**Computed substitution energy and distance to the site's neighbours, point defects in crystals that contain tin**

Below are the substitution energy and distance to the site's neighbours for 13 point defects in crystals that contain tin. All values are my own calculations, done with MACE-MPA-0 in MACE 0.3.16.

```
crystal     crystal structure                             defect  substitution energy (eV)  mean distance to neighbours (Å)
MgCu4Sn                 F-43m         Ga-doped, cell of 24 atoms                       0.8                           2.9746
NaSn2                    C2/m         Ge-doped, cell of 24 atoms                       0.3                           2.8098
CoCu2SnS4               I-42m         Pb-doped, cell of 32 atoms                       0.9                           2.7475
Ni9Sn2Sb               P4/mmm         Pt-doped, cell of 48 atoms                      −0.1                           2.6897
HfCo2Sn               Heusler         Fe-doped, cell of 32 atoms                       0.2                           2.6791
TaSn3Se8                    –  Nb-doped, sheet, cell of 24 atoms                      −1.1                           2.6450
MgSnAs2                 I-42d         Al-doped, cell of 32 atoms                      −0.7                           2.4848
Si9Sn                     R3m         Al-doped, cell of 40 atoms                      −0.3                           2.4323
Si2GeSn3N8                 Pm         Ce-doped, cell of 28 atoms                      −2.7                           2.2150
ZnSnO3                    R-3         Ga-doped, cell of 40 atoms                      −0.5                           2.0810
Ca2SnO4                  Pbam         Ge-doped, cell of 56 atoms                       0.4                           2.0086
Si4SnC5                  P3m1          N-doped, cell of 30 atoms                      −0.8                           1.9800
Si2SnO6                    C2         Sb-doped, cell of 36 atoms                       1.3                           1.9253
```

The distance to the site's neighbours and the substitution energy do not appear to be related in any clear way here. Sb-doped Si2SnO6 has the highest substitution energy in the table, 1.3 eV, and Ce-doped Si2GeSn3N8 has the lowest substitution energy, −2.7 eV.

Neutral defects only. The pure elements are the reservoir for the atoms exchanged.